Calculations with PBE in VASP 6.6.1 supply the degree of spin polarisation near the Fermi level, maximum atomic spin moment and density of states near the Fermi level of 7 crystals that contain nickel, and the table collects the results. The column for mean atomic mass stands apart from the rest, because it is determined by the formula rather than obtained from the calculations.

```
crystal     structure  degree of spin polarisation (%)  max. spin moment of an atom (μB)  mean atomic mass (u)  DOS within 0.2 eV of the Fermi level (states/eV per atom)
ZnCd2NiSe4         Pm                               43                              1.06                 83.10                                                      0.435
MnNi4Ag3       I4/mmm                               56                              3.68                 76.67                                                      0.963
CoNiCu           P3m1                               69                              1.67                 60.39                                                      1.121
FeNi2Pt          P4mm                               63                              2.81                 92.08                                                      1.190
CoNiCu           Fmm2                               72                              1.72                 60.39                                                      1.252
FeNi4Pt2         R-3m                               72                              2.87                 97.25                                                      1.376
Ni7Au          P4/mmm                               80                              0.69                 75.98                                                      1.739
```

The degree of spin polarisation near the Fermi level ranges from 43 % for ZnCd2NiSe4 up to 80 % for Ni7Au, so these two crystals mark the lowest and the highest degree of spin polarisation near the Fermi level in the table. Crystals with a higher degree of spin polarisation near the Fermi level tend to have a higher density of states near the Fermi level as well, although this is a tendency rather than a strict rule. A counterexample is provided by CoNiCu (P3m1), whose degree of spin polarisation near the Fermi level of 69 % is higher than the 63 % of FeNi2Pt, while its density of states near the Fermi level (1.121 states/eV per atom) is nevertheless lower than the 1.190 states/eV per atom of FeNi2Pt.